Below are the band gap, electron affinity and ionisation energy for 8 films that contain bromine. All values come from SCAN calculations that I ran in VASP. I did not relax the structures in this step. They had been relaxed with PBEsol beforehand.

| crystal | crystal structure | film | band gap (eV) | electron affinity (eV) | ionisation energy (eV) |
|---|---|---|---|---|---|
| LiAlBr4(100) | Cmmm | 16.8 Å | 1.19 | 5.191 | 6.378 |
| BaBiBrO2(100) | I4mm | 6.1 Å | 1.82 | 3.103 | 4.925 |
| Ca2SbBr(11-20) | P-6m2 | 5.3 Å | 1.81 | 2.563 | 4.375 |
| CsVBr3(11-20) | P6_3/mmc | 7.5 Å | 1.74 | 2.126 | 3.864 |
| Ca2BrN(11-20) | R-3m | 7.3 Å | 1.55 | 1.537 | 3.085 |
| RbBr(001) | rock salt | 10.2 Å | 4.98 | 1.143 | 6.122 |
| LiBr(001) | rock salt | 13.5 Å | 5.82 | 1.087 | 6.909 |
| CsBr(110) | CsCl type | 9.0 Å | 4.62 | 0.810 | 5.430 |

LiBr(001) has the largest band gap in the table, at 5.82 eV, and LiAlBr4(100) the smallest band gap, at 1.19 eV. Electron affinity and band gap broadly move in opposite directions. Most crystals with a larger electron affinity have a smaller band gap. One exception is BaBiBrO2(100): its electron affinity is larger than that of Ca2BrN(11-20) (3.103 eV against 1.537 eV), yet its band gap is larger (1.82 eV against 1.55 eV).